Distance to the site's neighbours and maximum gap near the Fermi level for a set of gallium-doped crystals that contain carbon

Each of the 8 gallium-doped crystals that contain carbon below was calculated with PBEsol in Quantum ESPRESSO, and the table gives the resulting distance to the site's neighbours and maximum gap near the Fermi level.

| crystal | crystal structure | defect | mean distance to neighbours (Å) | max. gap near the Fermi level (eV) |
|---|---|---|---|---|
| SnC | P6_3mc | Ga-doped, cell of 32 atoms | 2.0761 | 0.95 |
| Si2PbC3 | P3m1 | Ga-doped, cell of 36 atoms | 2.0684 | 0.25 |
| SiSnC2 | P3m1 | Ga-doped, cell of 32 atoms | 2.0673 | 1.27 |
| HfTiSi2C4 | P3m1 | Ga-doped, cell of 32 atoms | 2.0654 | 0.89 |
| Si4SnC5 | P3m1 | Ga-doped, cell of 30 atoms | 2.0421 | 1.22 |
| GeC | zinc blende | Ga-doped, cell of 32 atoms | 2.0160 | 1.54 |
| Si5SnC6 | P3m1 | Ga-doped, cell of 48 atoms | 2.0136 | 1.21 |
| SiC | P6_3mc | Ga-doped, cell of 48 atoms | 1.9918 | 1.68 |

No crystal here has a distance to the site's neighbours above that of Ga-doped SnC, which is 2.0761 Å, and none has one below that of Ga-doped SiC, which is 1.9918 Å. The distance to the site's neighbours and the maximum gap near the Fermi level tend to run against each other. A larger distance to the site's neighbours usually comes with a smaller maximum gap near the Fermi level. One case against the tendency: Ga-doped SiSnC2 has a distance to the site's neighbours of 2.0673 Å and Ga-doped Si5SnC6 one of 2.0136 Å, but the maximum gap near the Fermi level of Ga-doped SiSnC2 (1.27 eV) is larger than that of Ga-doped Si5SnC6 (1.21 eV). The distance to the site's neighbours is almost equal for Ga-doped Si2PbC3 (2.0684 Å) and Ga-doped HfTiSi2C4 (2.0654 Å), but the maximum gap near the Fermi level is 0.25 eV for the first and 0.89 eV for the second.